# Notes on maximum atomic spin moments in crystals that contain copper

Table of maximum atomic spin moments, calculated with r2SCAN in the unnamed code, covering 14 crystals that contain copper. The crystal structures used here come from relaxations done with PBE. The column of mean atomic mass was worked out from the formulae, not calculated.

| crystal | structure | mean atomic mass (u) | max. spin moment of an atom (μB) |
|---|---|---|---|
| CoCu3 | Fm-3m | 62 | 1.9 |
| ZnCuO2 | P3m1 | 40 | 0.6 |
| Mg4CuO5 | R-3m | 24 | 0.7 |
| CdCuF4 | I4/mcm | 42 | 0.8 |
| NiCu2Te3 | P-6m2 | 95 | 0.5 |
| NiCu2S3 | P-6m2 | 47 | 0.9 |
| NiCu2Se3 | P-6m2 | 70 | 0.8 |
| MgZn4CuO6 | P3m1 | 37 | 0.6 |
| InCuF4 | Cmmm | 42 | 0.1 |
| HfCdCu2O4 | P-3m1 | 60 | 0.0 |
| MnCuAs | Pnma | 64 | 4.0 |
| MnCuRh2F12 | P-1 | 35 | 2.9 |
| MnCuSb | I-4m2 | 80 | 4.2 |
| Al3In2CuO8 | Cm | 36 | 0.1 |

Plotted against the maximum atomic spin moment, the mean atomic mass would show no clear pattern for these entries. The maximum atomic spin moment goes down steadily as one element is swapped for the next down its group (NiCu2S3 0.9 μB, NiCu2Se3 0.8 μB, NiCu2Te3 0.5 μB).

Split by whether they contain manganese: 3 crystals do, with a mean maximum atomic spin moment of 3.7 μB, and the rest average 0.6 μB. MnCuSb has the largest maximum atomic spin moment, at 4.2 μB. HfCdCu2O4 has the smallest, at 0.0 μB.